The table summarizes SCAN+rVV10 results from VASP 6.6.1 for the lattice parameter a, density and band gap of 6 crystals with the half-Heusler structure. Only the mean atomic mass is not computed here. It is fixed by the formula of each crystal.

```
crystal  a (Å)  density (g/cm³)  band gap (eV)  mean atomic mass (u)
TaIrGe   5.923             14.2          1.089                   149
TiPtGe   5.895             10.2          1.181                   105
ScRhTe   6.226              7.6          0.527                    92
ScRhSe   6.030              6.9          0.000                    76
ScRhS    5.877              5.9          0.000                    60
LiZnAs   5.871              4.8          1.135                    49
```

If we arrange the table by mean atomic mass, the density values fall into exactly the same sequence. Splitting the table helps here: the 3 crystals that contain scandium average 6.8 g/cm³ in density, the remaining ones 9.7 g/cm³. The series ScRhS 5.9 g/cm³, ScRhSe 6.9 g/cm³, ScRhTe 7.6 g/cm³ shows the density growing steadily as one element moves down its group.